A table of minimum direct gap, effective hole mass, effective electron mass and volume per atom for crystals that contain lanthanum

The table below lists the minimum direct gap, effective hole mass, effective electron mass and volume per atom of 14 crystals that contain lanthanum. All values were calculated with PBEsol using GPAW 26.7.0.

```
crystal             minimum direct gap (eV)  hole mass (mₑ)  electron mass (mₑ)  volume per atom (Å³)
KLaZr2O6 (I-42m)                        3.7           1.290                 3.1                13.609
LaLuTa2O8 (C2)                          4.0           2.023                 1.4                12.639
LaScO3 (P3m1)                           3.8           1.982                 1.0                13.561
La2LuY3O9 (P3m1)                        4.0           6.447                 1.0                14.018
LaTlSe2 (R-3m)                          1.9           0.309                 1.0                30.743
La2Se2S (P-6m2)                         1.5           0.416                 0.9                33.856
LaScAl2O6 (Fm-3m)                       1.8           0.706                 0.7                10.199
LaInTeSe (R3m)                          1.3           0.227                 0.7                32.599
BaLaBiH8 (C2)                           1.3           0.379                 0.6                13.657
LaLuO3 (P-6m2)                          2.0           1.763                 0.5                19.661
Ba2LaAg5Te6 (C2/m)                      1.0           0.339                 0.5                29.415
LaMg2SbO6 (R-3)                         3.8           1.890                 0.4                12.881
NaLaMg4As4 (P2/m)                       0.8           0.270                 0.4                23.665
LaCd2SbO6 (R-3)                         2.0           1.433                 0.3                13.943
```

There is a tendency in the table for the minimum direct gap to be larger where the effective hole mass is larger. An exception is La2Se2S. Its effective hole mass (0.416 mₑ) is larger than that of LaTlSe2 (0.309 mₑ), while its minimum direct gap (1.5 eV) is smaller than that of LaTlSe2 (1.9 eV). The mean minimum direct gap is 3.1 eV for the 8 crystals that contain oxygen, and 1.3 eV for those that do not.